The following table gives calculated band gap and formation energy for 12 crystals of space group P-42m. The calculations used PBE and were carried out with VASP. Mean atomic masses are derived from the formulas and do not depend on the calculations.

```
crystal      band gap (eV)  mean atomic mass (u)  formation energy (eV/atom)
Li6WSiSe8             0.00                 55.33                       −0.84
LiInO                 0.00                 45.92                       −0.96
BaNaGaIn2P4           0.00                 64.84                       −0.22
Cd3Hg3P4              0.00                106.29                        0.31
Zn4TeSe2O             0.00                 70.38                       −0.68
Ga4SbAsP2             0.17                 67.19                       −0.28
Zr2HfTiSe8            0.24                 86.71                       −1.00
Zr2HfTiS8             0.63                 55.44                       −1.25
Ba3SrSn4O12           0.98                 58.32                       −2.17
MgZn2CdS4             1.97                 49.46                       −0.90
ScAl5Ga2N8            3.18                 26.96                       −1.15
Zr2HfTiO8             3.36                 44.73                       −3.35
```

Across the table, the band gap mostly falls as the formation energy rises, though not in every case. The tendency does not hold for Ga4SbAsP2 and LiInO. Although the formation energy of Ga4SbAsP2 is higher (−0.28 eV/atom compared with −0.96 eV/atom), its band gap, 0.17 eV, is larger than that of LiInO, 0.00 eV. MgZn2CdS4 and Zr2HfTiSe8 also do not follow the tendency. The formation energy of MgZn2CdS4 is −0.90 eV/atom and that of Zr2HfTiSe8 is −1.00 eV/atom, so MgZn2CdS4 has the higher formation energy. Its band gap, however, is 1.97 eV, which is larger than the 0.24 eV of Zr2HfTiSe8.

Measured band gaps are usually larger than those obtained with PBE.